## Table of minimum direct gaps, crystals of three elements

For 11 crystals of three elements, the minimum direct gaps were calculated with PBE+D3(BJ) in SIESTA 5.4.2. The values are given below. The crystal structures had been relaxed beforehand with r2SCAN. Unlike the other columns, the mean atomic mass is fixed by the formula.

| crystal | structure | minimum direct gap (eV) | mean atomic mass (u) |
|---|---|---|---|
| SnSeS | Imma | 0.54 | 76.58 |
| Zn2TeSe | P3m1 | 0.71 | 84.33 |
| Al2InSb3 | Cm | 0.83 | 89.01 |
| In2Ge2O7 | Fd-3m | 1.41 | 44.26 |
| NaBiS2 | R-3m | 1.65 | 74.02 |
| MgGeP2 | Pna2_1 | 1.67 | 39.72 |
| MgZnSe2 | P3m1 | 1.87 | 61.91 |
| SnSiO4 | Pmn2_1 | 1.89 | 35.13 |
| Al2AsP | R3m | 2.28 | 39.96 |
| CaSb2O6 | P-31m | 3.19 | 42.18 |
| CaClF | P6_3/mmc | 5.63 | 31.51 |

The minimum direct gap of CaClF, 5.63 eV, is the largest minimum direct gap in the table. At the other end stands SnSeS with 0.54 eV. Crystals with a larger minimum direct gap mostly have a lower mean atomic mass. Against the tendency, the mean atomic mass of Al2InSb3 is higher than that of SnSeS (89.01 u against 76.58 u), although Al2InSb3 has the larger minimum direct gap (0.83 eV against 0.54 eV). The tendency is also not followed by CaSb2O6 when compared with MgGeP2. Although a larger minimum direct gap is recorded for CaSb2O6 (3.19 eV, against 1.67 eV for MgGeP2), its mean atomic mass of 42.18 u is higher than that of MgGeP2, which is 39.72 u.